# Crystals that contain molybdenum: density and volume per atom

For 18 crystals that contain molybdenum, I computed the density and volume per atom with tblite at the GFN1-xTB level, and the results are collected in the following table.

```
crystal     structure  density (g/cm³)  volume per atom (Å³)
TiNbMo2S8        P3m1             4.75                  17.2
W3MoSe5S3        P3m1             8.62                  18.3
W2Mo2Se7S        P3m1             8.32                  19.0
NbWMoS6            Cm             6.25                  16.7
WMoSe4           C2/m             8.53                  19.3
W2MoS6             Cm             7.09                  17.1
TaMo3S8          Imm2             5.77                  17.4
WMo3Se8         P-6m2             7.73                  19.7
TaMo3Se2S6         Pm             6.37                  17.8
NbMo3S8          Imm2             5.09                  17.3
NbWMo2Se8        P3m1             8.01                  19.0
NbWMo2S8         P3m1             5.85                  17.1
W3MoS8           Imm2             7.29                  17.2
W3MoSe5S3          Cm             8.61                  18.3
WMoS4              Cm             6.58                  17.2
W3MoSe8          Cmcm             9.29                  19.0
TaWMo2Se8       P-6m2             8.50                  19.3
WMoSe2S2          R3m             7.64                  18.2
```

A higher density usually goes together with a larger volume per atom in this table. Compared with WMo3Se8, W3MoSe5S3 (P3m1) has a higher density, 8.62 g/cm³ against 7.73 g/cm³. Its volume per atom, however, is smaller: 18.3 Å³ for W3MoSe5S3 (P3m1) and 19.7 Å³ for WMo3Se8.

W2MoS6 and TaMo3S8 form another exception. In my results the density of W2MoS6 is 7.09 g/cm³ and that of TaMo3S8 is 5.77 g/cm³, making it the higher density of the two. The volume per atom of W2MoS6, however, is 17.1 Å³, which is smaller than the 17.4 Å³ found for TaMo3S8. In a crystal, density follows from two quantities: the mean atomic mass and the volume per atom, the first divided by the second. With u and Å³ as units, multiplication by 1.6605 converts this to g/cm³.